**Table of minimum direct gap, density, mean nearest-neighbour distance and formation energy for crystals that contain copper**

Listed below are the minimum direct gap, density, mean nearest-neighbour distance and formation energy of 8 crystals that contain copper. All values were obtained from LDA calculations in VASP 6.6.1. LDA commonly underestimates volumes by a small amount, which raises the calculated densities slightly.

```
crystal              minimum direct gap (eV)  density (g/cm³)  mean nearest-neighbour distance (Å)  formation energy (eV/atom)
RbCuPb2Cl6 (P4/mmm)                    1.005            4.127                                2.880                      -0.887
KCuTe (P4/nmm)                         0.630            5.098                                2.879                      -0.523
Na2Cu2TeSe (P4mm)                      0.240            5.418                                2.677                      -0.522
AlInCu2Se4 (I-4)                       0.314            5.500                                2.398                      -0.511
CuSbI4 (P2/m)                          0.451            5.900                                2.815                      -0.530
CuBSe2 (I-42d)                         1.341            5.949                                2.136                      -0.137
AlInCu2O4 (P-3m1)                      1.450            6.045                                1.873                      -1.809
NbCuO3 (R-3c)                          0.439            6.368                                1.938                      -2.262
```

With some exceptions, the crystals with a larger mean nearest-neighbour distance are those with a lower density. An exception is CuSbI4: its mean nearest-neighbour distance is larger than that of Na2Cu2TeSe (2.815 Å against 2.677 Å), yet its density is higher (5.900 g/cm³ against 5.418 g/cm³). RbCuPb2Cl6 and KCuTe have nearly the same mean nearest-neighbour distance (2.880 Å and 2.879 Å) but clearly different values of density (4.127 g/cm³ and 5.098 g/cm³).